## Crystals of space group R3m: volume per atom and density of states near the Fermi level

The table lists the volume per atom and density of states near the Fermi level of 13 crystals of space group R3m, calculated with rev-vdW-DF2 in VASP 6.6.1. Unlike the other columns, the mean atomic mass is determined by the formula alone.

| crystal | volume per atom (Å³) | mean atomic mass (u) | DOS within 0.2 eV of the Fermi level (states/eV per atom) |
|---|---|---|---|
| In2Se3 | 27.894 | 93.3 | 0.554 |
| Ge2BiSbSe5 | 26.225 | 96.8 | 0.101 |
| PdPtTe2 | 22.988 | 139.2 | 0.505 |
| AlAuIN | 20.511 | 91.2 | 0.332 |
| Sn3C2 | 19.750 | 76.0 | 0.197 |
| ZrSi4Ge4C | 19.699 | 50.6 | 0.470 |
| MnNiSe2 | 19.608 | 67.9 | 0.522 |
| ZnNiPBr | 16.990 | 58.7 | 0.595 |
| VGaGe2 | 16.900 | 66.5 | 0.675 |
| MnNiS2 | 16.887 | 44.4 | 0.797 |
| Au4GeC2 | 16.000 | 126.4 | 0.446 |
| Nb2Si3GeC4 | 13.039 | 39.1 | 0.504 |
| Ge2C3 | 11.364 | 36.3 | 0.130 |

Mean atomic mass and volume per atom broadly go together in this set, with a higher mean atomic mass usually matched by a larger volume per atom. The tendency does not hold for Au4GeC2 compared with ZrSi4Ge4C. Although the mean atomic mass of Au4GeC2 is higher, 126.4 u as opposed to 50.6 u, its volume per atom of 16.000 Å³ is smaller than the 19.699 Å³ of ZrSi4Ge4C. Separating the table into the 3 crystals that contain selenium and the rest gives mean values of volume per atom of 24.576 Å³ and 17.413 Å³, respectively.